The band gap, volume per atom and density of states near the Fermi level of 11 crystals of space group R3m were obtained from r2SCAN+rVV10 calculations performed with VASP 6.6.1 and are collected in the table. The mean atomic mass was determined from the formula of each crystal, not from the calculations.

```
crystal,band gap (eV),mean atomic mass (u),volume per atom (Å³),DOS within 0.2 eV of the Fermi level (states/eV per atom)
HgSnBi2,0.0,184.31,37.8,0.222
SnBiSbTe4,0.0,137.12,32.4,0.222
HfSnPbC,0.0,129.10,23.1,0.249
SnPbSe3,0.0,112.56,27.5,0.204
Ga2GeTe4,0.0,103.21,27.0,0.196
GaAuIN,0.0,101.90,21.1,0.299
InBSbAs,0.0,80.58,21.5,0.337
TiSe2,0.0,68.60,22.3,0.471
GeSn2C2,0.0,66.81,17.0,0.274
AlSbAsP,0.0,63.66,24.4,0.316
Si2GeC2,0.0,30.56,12.6,0.209
```

Where the mean atomic mass is higher, the volume per atom is mostly larger too. GaAuIN goes against this: its mean atomic mass is higher than that of AlSbAsP (101.90 u against 63.66 u), yet its volume per atom is smaller (21.1 Å³ against 24.4 Å³). Of all entries, HgSnBi2 has the largest volume per atom and Si2GeC2 the smallest, with 37.8 Å³ and 12.6 Å³ respectively.